**Defect formation energy, maximum shift of a host atom and outward shift of the neighbours across point defects in crystals that contain tin**

Here we have 7 point defects in crystals that contain tin, and for each one the table lists the defect formation energy, maximum shift of a host atom and outward shift of the neighbours, all calculated with MACE-MPA-0 in MACE.

| crystal | crystal structure | defect | defect formation energy (eV) | max. shift of a host atom (Å) | mean outward shift of neighbours (Å) |
|---|---|---|---|---|---|
| SnO2 | Pbcn | O vacancy, cell of 47 atoms | 4.099 | 0.16 | 0.059 |
| Si9Sn | Cm | Si vacancy (site 8 of 9), cell of 29 atoms | 2.639 | 0.24 | -0.219 |
| Co3Sn2S2 | R-3m | Sn vacancy (6-fold site), cell of 27 atoms | 1.741 | 0.15 | 0.143 |
| CuAu5Sn6 | C2/m | Sn vacancy (next to 4 Au and 2 Cu), cell of 35 atoms | 1.155 | 0.15 | 0.052 |
| Si4GeSnN8 | Pm | N vacancy (site 7 of 8), cell of 27 atoms | 1.024 | 0.20 | 0.018 |
| SnSiO4 | I4_1/amd | Si-on-Sn antisite, cell of 36 atoms | 0.128 | 0.43 | -0.007 |
| InCuSn2O6 | R3 | Cu vacancy, cell of 39 atoms | -0.356 | 0.09 | 0.094 |

Nothing in the table has an outward shift of the neighbours above that of the Sn vacancy in Co3Sn2S2, 0.143 Å, or below that of the Si vacancy in Si9Sn, -0.219 Å. As a rough rule in this table, a larger maximum shift of a host atom goes along with a smaller outward shift of the neighbours, with some exceptions. Take the O vacancy in SnO2 and the Sn vacancy in CuAu5Sn6, though. The maximum shift of a host atom of the O vacancy in SnO2 is larger, 0.16 Å to 0.15 Å, but its outward shift of the neighbours, at 0.059 Å, is larger than the 0.052 Å of the Sn vacancy in CuAu5Sn6. Energies of the defects are for atoms exchanged with the pure elements, and the defects are neutral.